The table lists the change in volume per atom and distance to the site's neighbours of 9 point defects in crystals that contain chlorine. All values were calculated with MACE-MPA-0 in MACE.

| crystal | crystal structure | defect | change in volume (%) | mean distance to neighbours (Å) |
|---|---|---|---|---|
| LaTeCl | P4/nmm | 25% Ba | 5.92 | 3.3300 |
| Cs2AlAgCl6 | Fm-3m | Ge-doped, cell of 40 atoms | 2.81 | 2.6489 |
| Li4AgCl5 | I4/mmm | 10% Se | 1.50 | 2.7035 |
| KCl | CsCl type | S-doped, cell of 32 atoms | 1.30 | 3.2750 |
| Ac2BrClO2 | P4mm | S-doped, cell of 24 atoms | 1.16 | 3.6724 |
| BaCl2 | fluorite | 12.5% K | 0.40 | 3.3204 |
| RbCl | Cmmm | S-doped, −1.2% biaxial strain in the (110) plane, cell of 32 atoms | 0.38 | 3.3185 |
| CsCl | CsCl type | 6.25% Ba | −1.49 | 3.3451 |
| K4Br3Cl | Pm-3m | S-doped, cell of 32 atoms | −1.80 | 3.1088 |

The change in volume per atom ranged from −1.80 % for S-doped K4Br3Cl to 5.92 % for LaTeCl with 25% Ba. Across these crystals, the distance to the site's neighbours and the change in volume per atom varied without any clear relation to each other. LaTeCl with 25% Ba and BaCl2 with 12.5% K showed that a similar distance to the site's neighbours (3.3300 Å against 3.3204 Å) need not mean a similar change in volume per atom: they had 5.92 % and 0.40 %.